We calculated the lattice parameter c and volume per atom of 16 crystals of space group Pm that contain silver. The method was LDA, and the program was VASP. The results are in the table.

\begin{tabular}{lrr}
\hline
crystal & c (Å) & volume per atom (Å³) \\
\hline
Al2Cu3Ag3 & 5.318 & 13.70 \\
Cu3Ag2AuSn2 & 5.670 & 15.65 \\
Cu5AgSn2 & 5.479 & 14.16 \\
CuAg5Sn2 & 5.868 & 16.91 \\
AgAuPd4Sn4 & 7.593 & 18.65 \\
Cu2AgSn & 5.733 & 14.90 \\
Ni4AgAuSn4 & 7.287 & 16.19 \\
Co5AgSn2 & 5.303 & 12.83 \\
NiCu3Ag2Sn2 & 5.696 & 14.59 \\
Ni5AgSn2 & 5.294 & 12.93 \\
Ni2Cu3Ag & 6.183 & 11.51 \\
Cu4AgAuSn4 & 7.509 & 17.67 \\
Cu3Ag2PdSn2 & 5.654 & 15.14 \\
In2Cu3Ag3 & 5.546 & 15.20 \\
Zn2InAgSe4 & 7.026 & 24.04 \\
Cu3Ag3Sn2 & 5.644 & 15.55 \\
\hline
\end{tabular}

Volume per atom and lattice parameter c tended to rise together. A larger volume per atom usually came with a larger lattice parameter c. In2Cu3Ag3 went against this. Its volume per atom was larger than that of Ni2Cu3Ag (15.20 Å³ against 11.51 Å³). Yet its lattice parameter c was smaller: 5.546 Å against 6.183 Å. The volume per atom ranged from 11.51 Å³ for Ni2Cu3Ag to 24.04 Å³ for Zn2InAgSe4.